For 11 crystals that contain gallium I computed the density, formation energy and volume per atom using MACE-MPA-0 as implemented in MACE. The values are collected below. I did not calculate the mean atomic mass. It comes from the chemical formula alone.

```
crystal	structure	mean atomic mass (u)	density (g/cm³)	formation energy (eV/atom)	volume per atom (Å³)
AlGaIn3As3N2	Cm	69.39	5.59	-0.21	20.61
AlGaBN3	C222_1	24.92	4.54	-0.88	9.11
Cr4AlGaC2	P-6m2	41.09	6.13	-0.20	11.13
GaBSbN	P3m1	54.08	5.65	0.06	15.91
BaHfGa2O6	P4/mmm	55.13	7.80	-2.32	11.73
LuYGa2O6	Imm2	49.93	7.33	-2.81	11.31
LuGaO3	R-3c	58.54	8.87	-2.81	10.96
ScNbAlGaSb2	Cm	79.68	6.61	-0.29	20.01
Al3GaInAs3P2	Cm	55.22	3.92	-0.44	23.39
Ga2SbAs	R3m	84.03	5.21	-0.22	26.80
GaCd2CuS4	Cm	60.79	4.30	-0.56	23.49
```

- Crystals with a higher mean atomic mass mostly have a larger volume per atom as well, though not without exceptions.
- LuGaO3 does not fit this: its mean atomic mass is higher than that of GaBSbN (58.54 u against 54.08 u), yet its volume per atom is smaller (10.96 Å³ against 15.91 Å³).
- ScNbAlGaSb2 and Al3GaInAs3P2 likewise break the pattern. Of the two, ScNbAlGaSb2 has the higher mean atomic mass, 79.68 u against 55.22 u for Al3GaInAs3P2. Even so, the volume per atom I obtained for ScNbAlGaSb2, 20.01 Å³, is smaller than the 23.39 Å³ of Al3GaInAs3P2.
- In this set the volume per atom is smallest for AlGaBN3 (9.11 Å³) and largest for Ga2SbAs (26.80 Å³).

Keep in mind that calculations of this kind do not establish that the crystals can be made. Some exist only on paper.